**Calculated mean nearest-neighbour distance and maximum zone-centre phonon frequency without LO shift for a set of crystals of space group F-43m**

This table gives calculated values of the mean nearest-neighbour distance and maximum zone-centre phonon frequency without LO shift for 12 crystals of space group F-43m. The calculations used PBEsol and were carried out in VASP.

| crystal | mean nearest-neighbour distance (Å) | max. phonon at Γ, no LO shift (cm⁻¹) |
|---|---|---|
| In2AuSb | 3.12 | 102.3 |
| KAl2Ga | 3.03 | 232.5 |
| Li2TlCd | 2.92 | 301.9 |
| GaAgAu2 | 2.79 | 135.2 |
| CuAgPdSb | 2.77 | 147.7 |
| TiZnGaIr | 2.64 | 255.5 |
| Cu4AuSn | 2.59 | 319.6 |
| MoTeS | 2.51 | 428.5 |
| SrZrHfPbO6 | 2.22 | 854.5 |
| NaHfTiBiO6 | 2.11 | 886.9 |
| NaInGeF6 | 2.00 | 589.1 |
| Si5PbN8 | 1.87 | 1008.6 |

Of all the entries, In2AuSb shows the largest mean nearest-neighbour distance (3.12 Å), while Si5PbN8 shows the smallest mean nearest-neighbour distance (1.87 Å). A larger mean nearest-neighbour distance is, for the most part, accompanied by a lower maximum zone-centre phonon frequency without LO shift. KAl2Ga and GaAgAu2 do not follow the tendency. The mean nearest-neighbour distance is 3.03 Å for KAl2Ga and 2.79 Å for GaAgAu2, so larger for KAl2Ga, while the maximum zone-centre phonon frequency without LO shift of KAl2Ga (232.5 cm⁻¹) is higher than that of GaAgAu2 (135.2 cm⁻¹). In the comparison of Li2TlCd with CuAgPdSb, the expected relation is again not observed: Li2TlCd shows the larger mean nearest-neighbour distance (2.92 Å versus 2.77 Å), and yet its maximum zone-centre phonon frequency without LO shift of 301.9 cm⁻¹ is higher than the value of 147.7 cm⁻¹ for CuAgPdSb.